# Calculated mean nearest-neighbour distance, ionisation energy and minimum direct gap of films that contain indium

The table below lists the mean nearest-neighbour distance, ionisation energy and minimum direct gap of 14 films that contain indium, calculated with PBEsol in VASP 6.6.1.

| crystal | crystal structure | film | mean nearest-neighbour distance (Å) | ionisation energy (eV) | minimum direct gap (eV) |
|---|---|---|---|---|---|
| AlInCu2O4(11-20) | R-3m | 4.6 Å | 1.86 | 4.6 | 0.41 |
| VInC2(11-20) | R3m | 8.5 Å | 1.92 | 4.1 | 0.34 |
| In2AsN(110) | – | 9 Å, N at the surface | 2.29 | 4.9 | 0.17 |
| Al2Ga2InP5(100) | Imm2 | 3.9 Å | 2.31 | 5.5 | 1.82 |
| Al2GaInP4(010) | Cm | 9.8 Å | 2.36 | 5.5 | 1.26 |
| GaInP2(11-20) | P3m1 | 6.0 Å | 2.38 | 5.5 | 1.35 |
| AlInAsP(11-20) | R3m | 8.2 Å | 2.41 | 5.4 | 1.55 |
| Ga5InAs6(10-10) | P31m | 6.1 Å | 2.45 | 5.4 | 1.35 |
| Al2Ga2InAs5(100) | I-4m2 | 8.1 Å | 2.46 | 5.0 | 1.10 |
| Ga3In3SbAs5(100) | – | 12 Å, Sb at the surface | 2.50 | 4.9 | 0.92 |
| GaIn4As4P(010) | Imm2 | 4.2 Å | 2.52 | 5.0 | 0.89 |
| InP(110) | – | 8 Å, P at the surface | 2.52 | 5.2 | 1.28 |
| In2AsP(110) | – | 9 Å, P at the surface | 2.56 | 5.1 | 0.89 |
| In3Sb2As(100) | I-4m2 | 9.1 Å | 2.73 | 4.6 | 0.60 |

There is a general tendency for the minimum direct gap to be larger in crystals whose ionisation energy is higher, with some departures. One departure from the trend: Al2GaInP4(010) has a higher ionisation energy than AlInAsP(11-20) (5.5 eV versus 5.4 eV), while its minimum direct gap is smaller (1.26 eV versus 1.55 eV). In2AsN(110) shows the smallest minimum direct gap (0.17 eV), and Al2Ga2InP5(100) the largest (1.82 eV). For the 7 crystals that contain phosphorus, the minimum direct gap averages 1.29 eV. The remaining crystals average 0.70 eV.